# Electron affinity, minimum direct gap and ionisation energy of films that contain gallium

The values in this table were calculated, not taken from elsewhere: electron affinity, minimum direct gap and ionisation energy for 14 films that contain gallium, from HSE06@PBE runs in GPAW 26.7.0. I used structures that had been relaxed beforehand with PBEsol.

<table>
<tr><th>crystal</th><th>crystal structure</th><th>film</th><th>electron affinity (eV)</th><th>minimum direct gap (eV)</th><th>ionisation energy (eV)</th></tr>
<tr><td>Ga2O3(0001)</td><td>–</td><td>9 Å, Ga at the surface</td><td>3.612</td><td>4.68</td><td>8.2</td></tr>
<tr><td>NbGaO4(010)</td><td>Cmmm</td><td>13.4 Å</td><td>4.584</td><td>3.85</td><td>8.4</td></tr>
<tr><td>GaN(001)</td><td>–</td><td>8 Å, Ga at the surface</td><td>3.985</td><td>2.90</td><td>5.4</td></tr>
<tr><td>AlGaIn2As4(010)</td><td>Cm</td><td>4.2 Å</td><td>3.395</td><td>2.40</td><td>5.6</td></tr>
<tr><td>Ga2InP3(11-20)</td><td>P3m1</td><td>7.9 Å</td><td>3.817</td><td>2.31</td><td>5.8</td></tr>
<tr><td>Ga4Se5S(010)</td><td>–</td><td>12 Å, S at the surface</td><td>3.816</td><td>2.28</td><td>6.0</td></tr>
<tr><td>AlGaInP3(010)</td><td>Imm2</td><td>9.9 Å</td><td>4.141</td><td>2.13</td><td>5.8</td></tr>
<tr><td>GaInP2(11-20)</td><td>P3m1</td><td>6.0 Å</td><td>4.219</td><td>2.11</td><td>5.9</td></tr>
<tr><td>AlGa4InAs6(010)</td><td>Cm</td><td>12.2 Å</td><td>3.917</td><td>1.75</td><td>5.4</td></tr>
<tr><td>GaAlN2(11-20)</td><td>R-3m</td><td>8.8 Å</td><td>3.974</td><td>1.55</td><td>5.5</td></tr>
<tr><td>GaAs(110)</td><td>zinc blende</td><td>22.0 Å</td><td>3.840</td><td>1.40</td><td>5.2</td></tr>
<tr><td>NaGaTe2(101)</td><td>I4/mcm</td><td>15.5 Å</td><td>4.029</td><td>1.40</td><td>5.3</td></tr>
<tr><td>AlGa2P3(100)</td><td>I-4m2</td><td>5.8 Å</td><td>4.873</td><td>1.38</td><td>6.0</td></tr>
<tr><td>Ga3SbAs2(010)</td><td>Imm2</td><td>18.6 Å</td><td>3.678</td><td>1.14</td><td>4.8</td></tr>
</table>

In terms of electron affinity, AlGa2P3(100) was at the top with 4.873 eV and AlGaIn2As4(010) at the bottom with 3.395 eV. I could not see any clear link between the ionisation energy and the electron affinity in these results. Averaged over the 4 crystals that contain arsenic, the electron affinity was 3.708 eV. For the others the mean was 4.105 eV.